Calculated volume per atom, formation energy and density of crystals of space group I4mm that contain silicon

Calculations with r2SCAN in the unnamed plane-wave code provided the volume per atom, formation energy and density of 8 crystals of space group I4mm that contain silicon, which are listed in the table below.

| crystal | volume per atom (Å³) | formation energy (eV/atom) | density (g/cm³) |
|---|---|---|---|
| VSiGe | 13.5 | -0.202 | 6.216 |
| LaNi2SiPb | 19.2 | -0.512 | 8.516 |
| LaZnNi2Si | 16.9 | -0.530 | 6.892 |
| LaNi2SiSn | 18.5 | -0.641 | 7.248 |
| K2SiI5Br | 38.7 | -1.076 | 3.916 |
| Rb2SiI5Br | 39.9 | -1.124 | 4.225 |
| ZrHfSiN3 | 10.7 | -1.144 | 8.749 |
| Cs2SiI5Br | 42.2 | -1.178 | 4.413 |

Among these crystals, Cs2SiI5Br has the largest volume per atom, at 42.2 Å³, and ZrHfSiN3 the smallest, at 10.7 Å³. Crystals with a higher density tend to have a smaller volume per atom. The trend does not hold for LaNi2SiPb and VSiGe. Although the density of LaNi2SiPb is higher, at 8.516 g/cm³ compared with 6.216 g/cm³, its volume per atom is larger: 19.2 Å³ against 13.5 Å³. The higher density of LaNi2SiPb despite its larger volume per atom follows from its mean atomic mass, 98.3 u compared with 50.6 u for VSiGe. Likewise, Cs2SiI5Br has a higher density than K2SiI5Br (4.413 g/cm³ versus 3.916 g/cm³), while its volume per atom is larger, at 42.2 Å³ against 38.7 Å³. Cs2SiI5Br takes up more volume per atom than K2SiI5Br, yet it is denser. Its atoms are heavier on average, at 112.0 u against 91.2 u, and this accounts for the difference. Splitting the table by whether the crystals contain bromine gives a mean volume per atom of 40.3 Å³ for those 3 and 15.8 Å³ for the rest.